We report the formation energy and mean nearest-neighbour distance of 10 crystals of space group I-4m2, calculated at the PBEsol level with SIESTA 5.4.2. We list the mean atomic mass for reference. It follows from the formula.

| crystal | mean atomic mass (u) | formation energy (eV/atom) | mean nearest-neighbour distance (Å) |
|---|---|---|---|
| SrCu4PbO4 | 61.30 | -1.053 | 1.9631 |
| Si3GeC2 | 30.15 | 0.162 | 1.9982 |
| ScAlIn2N4 | 44.70 | -0.864 | 2.1472 |
| Ge4C | 60.51 | 0.450 | 2.2609 |
| In2BAsP2 | 62.89 | 0.080 | 2.3482 |
| Ge4Sn | 81.85 | 0.034 | 2.5439 |
| CdHg4S5 | 107.51 | -0.307 | 2.5545 |
| SrCuPdGe2 | 80.57 | -0.571 | 2.6614 |
| SrZnPdGe2 | 80.94 | -0.640 | 2.6917 |
| In3Sb2As | 110.48 | -0.111 | 2.7579 |

In this set, the mean nearest-neighbour distance spans 1.9631 Å (SrCu4PbO4) to 2.7579 Å (In3Sb2As). Crystals with a higher mean atomic mass tend to have a larger mean nearest-neighbour distance as well. For SrCu4PbO4 and ScAlIn2N4 the pattern is reversed: SrCu4PbO4 leads in mean atomic mass (61.30 u against 44.70 u), yet its mean nearest-neighbour distance is smaller (1.9631 Å against 2.1472 Å).